This table holds the shear modulus, bulk modulus and elastic constant C33 of 10 crystals of two elements. The numbers come from PET-OMat-S+D3(BJ) calculations run in UPET.

<table>
<tr><th>crystal</th><th>shear modulus (GPa)</th><th>bulk modulus (GPa)</th><th>C33 (GPa)</th></tr>
<tr><td>BiF5 (I4/m)</td><td>18</td><td>23.29</td><td>207.13</td></tr>
<tr><td>VCl2 (CdI2 type)</td><td>13</td><td>19.38</td><td>13.93</td></tr>
<tr><td>CdAs2 (I4_122)</td><td>17</td><td>40.87</td><td>86.63</td></tr>
<tr><td>HfO2 (P4_2/nmc)</td><td>72</td><td>186.71</td><td>297.46</td></tr>
<tr><td>InS (P-6m2)</td><td>18</td><td>29.42</td><td>40.15</td></tr>
<tr><td>WSe2 (P6_3/mmc)</td><td>37</td><td>56.54</td><td>59.38</td></tr>
<tr><td>BaCl2 (P-62m)</td><td>15</td><td>35.77</td><td>51.00</td></tr>
<tr><td>MgO (wurtzite)</td><td>42</td><td>113.79</td><td>110.57</td></tr>
<tr><td>Sb2Se3 (R-3m)</td><td>20</td><td>40.49</td><td>46.97</td></tr>
<tr><td>SiSe2 (CdI2 type)</td><td>28</td><td>52.13</td><td>62.38</td></tr>
</table>

- The bulk modulus spans from 19.38 GPa for VCl2 to 186.71 GPa for HfO2.
- Compare the bulk modulus and shear modulus columns. Mostly, where the bulk modulus is higher, the shear modulus is higher too.
- The trend is not strict. For BaCl2 the bulk modulus is 35.77 GPa, for BiF5 it is 23.29 GPa. So BaCl2 has the higher bulk modulus. But the shear modulus of BaCl2 (15 GPa) is lower than that of BiF5 (18 GPa).